Using VASP at the PBE level, we obtained the mean nearest-neighbour distance and band gap of 11 crystals that contain zinc, as listed below.

| crystal | mean nearest-neighbour distance (Å) | band gap (eV) |
|---|---|---|
| Zn2Cd2HgS5 (Cm) | 2.444 | 0.874 |
| Y2Zn8InAg (Pmmm) | 2.689 | 0.000 |
| ZnSiN2 (R-3m) | 2.003 | 2.144 |
| Zn4TeSe2S (Pmm2) | 2.450 | 0.835 |
| ZrZn3 (Fm-3m) | 2.775 | 0.000 |
| Mg5Zn3O8 (R3m) | 2.138 | 1.837 |
| ZnBi3N (Pm-3m) | 2.686 | 0.000 |
| Mg4ZnCdAs4 (P-4m2) | 2.664 | 0.000 |
| MgZn (Amm2) | 2.867 | 0.000 |
| Zn6TeSe2S3 (P4/mmm) | 2.586 | 0.000 |
| Mg2Zn2SeS3 (Amm2) | 2.413 | 2.097 |

Of all entries, MgZn has the largest mean nearest-neighbour distance (2.867 Å) and ZnSiN2 the smallest (2.003 Å). With few exceptions, the mean nearest-neighbour distance is smaller where the band gap is larger. Exceptions do occur. Mg2Zn2SeS3 has a larger band gap than Mg5Zn3O8 (2.097 eV against 1.837 eV), yet its mean nearest-neighbour distance is larger (2.413 Å against 2.138 Å).